### Comparison of band gaps across crystals of space group C2/m

The table below lists the band gaps of 7 crystals of space group C2/m, as calculated with PBE+D3(BJ) in Quantum ESPRESSO 7.5. The crystal structures had been relaxed with PBE before these calculations were made. It should be kept in mind that the mean atomic mass depends only on the formula and is not a computed result. With PBE+D3(BJ), the calculated band gaps are usually smaller than the measured ones.

| crystal | band gap (eV) | mean atomic mass (u) |
|---|---|---|
| Ag | 0.00 | 107.87 |
| Bi4PIO4 | 0.46 | 105.78 |
| Bi4PBrO4 | 0.45 | 101.08 |
| Bi4PClO4 | 0.46 | 96.63 |
| Lu2AlGaO6 | 3.44 | 54.26 |
| Ga2O3 | 2.01 | 37.49 |
| Mg3Zn2O5 | 2.41 | 28.37 |

As a rule, though not without exceptions, the band gap is smaller for those crystals whose mean atomic mass is higher. If Bi4PIO4 is compared with Bi4PBrO4, the tendency is seen to be reversed. The mean atomic mass of Bi4PIO4 (105.78 u) is higher than that of Bi4PBrO4 (101.08 u), whereas its band gap (0.46 eV) is larger than that of Bi4PBrO4 (0.45 eV).

If the crystals that contain phosphorus are taken separately, 3 in number, their mean band gap is found to be 0.46 eV, compared with 1.96 eV for the remainder. The band gap ranges from 0.00 eV for Ag to 3.44 eV for Lu2AlGaO6. Along Bi4PClO4 0.46 eV, Bi4PBrO4 0.45 eV, Bi4PIO4 0.46 eV, where one element moves down its group while the rest is kept fixed, the band gap rises at some steps and falls at others.